Crystals of three elements compared by shear modulus, elastic constant C13 and volume per atom

The following table gives calculated shear modulus, elastic constant C13 and volume per atom for 6 crystals of three elements. The calculations used PBEsol and were carried out in GPAW.

| crystal | shear modulus (GPa) | C13 (GPa) | volume per atom (Å³) |
|---|---|---|---|
| BBiO4 (I-4) | 12.0 | 23.8 | 13.664 |
| BaLiP (P-62m) | 17.2 | 30.0 | 25.135 |
| BaTiF6 (R-3m) | 24.9 | 28.4 | 14.177 |
| BaMg2Sb2 (P-3m1) | 26.1 | 23.1 | 31.585 |
| CdCuO2 (P4/mmm) | 37.8 | 139.5 | 11.230 |
| PbTiO3 (P4mm) | 45.7 | 75.7 | 12.632 |

The volume per atom spans a range from 11.230 Å³ for CdCuO2 up to 31.585 Å³ for BaMg2Sb2. The table shows an inverse tendency between elastic constant C13 and volume per atom. A higher elastic constant C13 mostly comes with a smaller volume per atom. BaLiP and BBiO4 go against this tendency. The elastic constant C13 of BaLiP (30.0 GPa) is higher than that of BBiO4 (23.8 GPa), yet its volume per atom (25.135 Å³) is larger than the volume per atom of BBiO4 (13.664 Å³). Splitting the table by whether the crystals contain oxygen gives a mean volume per atom of 12.509 Å³ for those 3 crystals and 23.632 Å³ for the rest.